## Calculated electron affinity, mean nearest-neighbour distance and band gap of single layers that contain sulfur

Listed below are 20 single layers that contain sulfur together with their electron affinity, mean nearest-neighbour distance and band gap. These quantities were computed at the PBE level, and VASP was used for all calculations.

| crystal | electron affinity (eV) | mean nearest-neighbour distance (Å) | band gap (eV) |
|---|---|---|---|
| ZrHfTiSnS8 | 5.647 | 2.505 | 0.757 |
| HfSn2S6 | 5.621 | 2.574 | 1.020 |
| Bi4TeS5 | 5.275 | 2.821 | 1.043 |
| Al2Ge2S5 | 5.267 | 2.524 | 0.145 |
| BiSb5S9 | 5.218 | 2.713 | 0.657 |
| Sb4SeS5 | 5.209 | 2.731 | 0.632 |
| BiAsS3 | 5.139 | 2.438 | 1.039 |
| Sc4Te2Se3S | 5.001 | 2.695 | 0.479 |
| Hf6TeSeS10 | 4.993 | 2.566 | 0.662 |
| Y2Te2S | 4.967 | 2.962 | 0.718 |
| Ge2Sb2S5 | 4.918 | 2.698 | 0.652 |
| VReMo2S8 | 4.380 | 2.375 | 1.356 |
| Sb4Te5S | 4.221 | 2.829 | 0.767 |
| Au2SO4 | 4.205 | 1.658 | 1.726 |
| SnPS3 | 4.193 | 2.221 | 1.603 |
| W3MoS8 | 3.999 | 2.417 | 1.750 |
| Mo3Se4S2 | 3.961 | 2.469 | 1.512 |
| Al3Se2S | 3.914 | 2.399 | 2.018 |
| Ge4TeS3 | 3.281 | 2.471 | 1.194 |
| Pb2SO | 2.844 | 2.623 | 1.287 |

On the whole, crystals with a larger band gap are found to have a smaller electron affinity. This tendency does not hold for Bi4TeS5 and Ge2Sb2S5. Although Bi4TeS5 has the larger band gap of the two (1.043 eV against 0.652 eV), its electron affinity, 5.275 eV, is larger than that of Ge2Sb2S5, 4.918 eV. A further exception is found for ZrHfTiSnS8 and Sc4Te2Se3S. Although the band gap of ZrHfTiSnS8 is larger (0.757 eV against 0.479 eV), its electron affinity is larger (5.647 eV against 5.001 eV).